**Maximum gap near the Fermi level and substitution energy in a set of point defects in crystals that contain oxygen**

The table below lists the maximum gap near the Fermi level and substitution energy of 11 point defects in crystals that contain oxygen, as calculated with PBEsol in ABINIT.

| crystal | crystal structure | defect | max. gap near the Fermi level (eV) | substitution energy (eV) |
|---|---|---|---|---|
| Al3GaO6 | R3 | Sn-doped, cell of 40 atoms | 3.2 | 6.4 |
| Zn2SiO4 | I-42d | Sb-doped, cell of 28 atoms | 1.5 | 6.2 |
| TiO2 | P4_2/mnm | Ga-doped, +1.2% biaxial strain in the (001) plane, cell of 24 atoms | 1.9 | 5.6 |
| AlGaO3 | R3 | Cl-doped, cell of 40 atoms | 3.3 | 5.5 |
| HfSiO4 | I4_1/amd | Y-doped, cell of 36 atoms | 5.3 | 2.9 |
| Al2O3 | R-3c | Zr-doped, cell of 40 atoms | 5.4 | 2.9 |
| ScGa2InO6 | P-3m1 | Zn-doped, cell of 30 atoms | 2.0 | 2.8 |
| SrCrO4 | P2_1/c | Ba-doped, cell of 24 atoms | 2.8 | 0.0 |
| TaNbO5 | Pmc2_1 | F-doped, cell of 28 atoms | 2.0 | -0.1 |
| Ga2O3 | R-3c | Si-doped, cell of 40 atoms | 2.5 | -0.3 |
| TiSnO4 | Cmmm | Zr-doped, cell of 24 atoms | 1.8 | -0.9 |

The extremes of the maximum gap near the Fermi level in this set are Zr-doped Al2O3, at 5.4 eV, and Sb-doped Zn2SiO4, at 1.5 eV, the former being the largest and the latter the smallest. Within this set, the maximum gap near the Fermi level does not follow the substitution energy in any recognizable way. For the 3 crystals that contain aluminium, the maximum gap near the Fermi level averages 4.0 eV. The other crystals have a mean value of 2.5 eV. Each defect is taken to be neutral, and its energy is for atoms exchanged with the pure elements.